Computed gap between filled and empty levels, maximum shift of a host atom and outward shift of the neighbours for point defects in crystals that contain molybdenum

Using VASP with rev-vdW-DF2, the gap between filled and empty levels, maximum shift of a host atom and outward shift of the neighbours were computed for 7 point defects in crystals that contain molybdenum. The table below summarises the results.

| crystal | crystal structure | defect | gap between filled and empty levels (eV) | max. shift of a host atom (Å) | mean outward shift of neighbours (Å) |
|---|---|---|---|---|---|
| WMoTe4 | P-6m2 | W-on-Mo antisite, cell of 24 atoms | 0.75 | 0.004 | 0.0 |
| WMo3Te8 | Imm2 | W-on-Mo antisite (site 1 of 2), cell of 24 atoms | 0.74 | 0.004 | 0.0 |
| WMo3Te6Se2 | Pm | W-on-Mo antisite (site 2 of 3), cell of 24 atoms | 0.72 | 0.006 | 0.0 |
| WMoTe3Se | P3m1 | W-on-Mo antisite, cell of 24 atoms | 0.65 | 0.007 | 0.0 |
| WMoSe4 | C2/m | W-on-Se antisite (site 4 of 4), cell of 24 atoms | 0.00 | 0.140 | -0.1 |
| MoTe2 | P6_3/mmc | Mo vacancy, +1% biaxial strain in the (0001) plane, cell of 23 atoms | 0.00 | 0.074 | -0.1 |
| WMo2Se2S4 | P3m1 | Mo-on-Se antisite (next to 3 Mo), cell of 36 atoms | 0.00 | 0.078 | -0.1 |

The maximum shift of a host atom and the gap between filled and empty levels generally moved in opposite directions: a larger maximum shift of a host atom mostly went with a smaller gap between filled and empty levels.